Results for point defects in crystals that contain arsenic: defect formation energy, outward shift of the neighbours and maximum shift of a host atom

MACE-MPA-0 calculations in MACE give the defect formation energy, outward shift of the neighbours and maximum shift of a host atom shown below for 11 point defects in crystals that contain arsenic.

```
crystal,crystal structure,defect,defect formation energy (eV),mean outward shift of neighbours (Å),max. shift of a host atom (Å)
AlGaInAs3,Imm2,"As vacancy (next to 2 Al and 2 In), cell of 29 atoms",2.3,-0.405,0.69
Ga5As2P3,R3m,"Ga vacancy (site 1 of 5), cell of 29 atoms",2.3,-0.306,0.32
Al2In4Sb3As3,Cm,"Al vacancy (next to 3 As and 1 Sb), cell of 23 atoms",1.7,-0.148,0.27
Al3Ga2InAs2P4,P1,"Al vacancy (site 3 of 3), cell of 35 atoms",3.1,-0.145,0.39
Ga2InAs3,Cm,"Ga-on-In antisite, +0.8% biaxial strain in the (10-10) plane, cell of 24 atoms",-0.3,-0.119,0.14
AlGa3As2P2,P3m1,"P-on-Ga antisite (next to 4 As), cell of 32 atoms",1.6,-0.053,0.10
Al3GaAs2N2,R3m,"Ga-on-As antisite (next to 4 Al), cell of 32 atoms",1.2,-0.022,0.11
Ga2AsP,R3m,"Ga-on-P antisite (site 1 of 2), cell of 32 atoms",1.5,0.038,0.12
AlAs,zinc blende,"As-on-Al antisite, cell of 54 atoms",0.8,0.063,0.06
Ga6AsP5,P3m1,"As-on-Ga antisite (site 2 of 6), cell of 36 atoms",1.9,0.073,0.09
In3Sb2As,C222_1,"Sb-on-As antisite, cell of 24 atoms",0.3,0.123,0.13
```

The largest outward shift of the neighbours belongs to the Sb-on-As antisite in In3Sb2As (0.123 Å), the smallest to the As vacancy in AlGaInAs3 (-0.405 Å). Where the maximum shift of a host atom is larger, the outward shift of the neighbours is usually smaller. One case against the tendency is the Sb-on-As antisite in In3Sb2As versus the P-on-Ga antisite in AlGa3As2P2: maximum shift of a host atom 0.13 Å against 0.10 Å, but outward shift of the neighbours 0.123 Å against -0.053 Å, so the outward shift of the neighbours of the Sb-on-As antisite in In3Sb2As is larger.